Table of band gap, electron affinity and ionisation energy for 10 films with (11-20) faces. The calculations were done in VASP with PBEsol.

| crystal | crystal structure | film | band gap (eV) | electron affinity (eV) | ionisation energy (eV) |
|---|---|---|---|---|---|
| Cs2O(11-20) | R-3m | 8.3 Å | 0.83 | 1.291 | 2.12 |
| Zn5Te3S2(11-20) | R3m | 4.1 Å | 2.61 | 3.041 | 5.65 |
| AlGaInP3(11-20) | P3m1 | 4.0 Å | 1.90 | 3.770 | 5.67 |
| MgAlInO4(11-20) | R3m | 4.9 Å | 1.73 | 3.918 | 5.65 |
| Ge(11-20) | R-3 | 12.3 Å, H-capped | 0.27 | 3.987 | 4.26 |
| Cd2TeSe(11-20) | R3m | 6.7 Å | 1.42 | 4.001 | 5.42 |
| Sn3Te2Se(11-20) | P-3m1 | 8.7 Å | 0.45 | 4.047 | 4.50 |
| CdSe(11-20) | wurtzite | 6.4 Å | 1.76 | 4.087 | 5.85 |
| Cd2HgTeS2(11-20) | P3m1 | 6.4 Å | 1.26 | 4.280 | 5.54 |
| MgZnCdO3(11-20) | P3m1 | 10.0 Å | 1.12 | 4.521 | 5.64 |

The electron affinity of MgZnCdO3(11-20) is largest in the table at 4.521 eV, while that of Cs2O(11-20) is smallest at 1.291 eV. Band gap and electron affinity look unrelated in this set, at least as far as we can tell from the table.